Elastic constant C33 and longitudinal speed of sound for a set of crystals of four elements

The following values of elastic constant C33 and longitudinal speed of sound were calculated for 14 crystals of four elements with r2SCAN, using VASP.

| crystal | C33 (GPa) | longitudinal speed of sound (km/s) |
|---|---|---|
| ZrTiCN (P4/mmm) | 495.73 | 9.17 |
| InBPN (P3m1) | 381.92 | 6.93 |
| Y2AlInN4 (P-4m2) | 112.25 | 5.99 |
| CuGePF (P4/mmm) | 315.44 | 5.49 |
| Ga2CdSiAs4 (I-42m) | 104.24 | 4.92 |
| BeAg2GeS4 (I-42m) | 119.66 | 4.87 |
| AlGaIn2As4 (P-4m2) | 100.17 | 4.75 |
| GaIn2SbP2 (P3m1) | 123.02 | 4.67 |
| In4GeP2Te (I-42m) | 79.14 | 4.16 |
| In4SbAs2P (P-42m) | 78.94 | 4.09 |
| In3AgSb2Te2 (P-4m2) | 56.97 | 3.44 |
| CdHg2Te2Se (P3m1) | 68.93 | 2.93 |
| Hg4TeSe2S (P3m1) | 80.49 | 2.92 |
| KMgBiH6 (P3m1) | 23.29 | 2.44 |

At 495.73 GPa, the elastic constant C33 of ZrTiCN is the highest in the set. That of KMgBiH6, 23.29 GPa, is the lowest. Crystals with a higher elastic constant C33 tend to have a higher longitudinal speed of sound. GaIn2SbP2 and Ga2CdSiAs4 run against this tendency: GaIn2SbP2 has the higher elastic constant C33 (123.02 GPa against 104.24 GPa), yet its longitudinal speed of sound is lower (4.67 km/s against 4.92 km/s).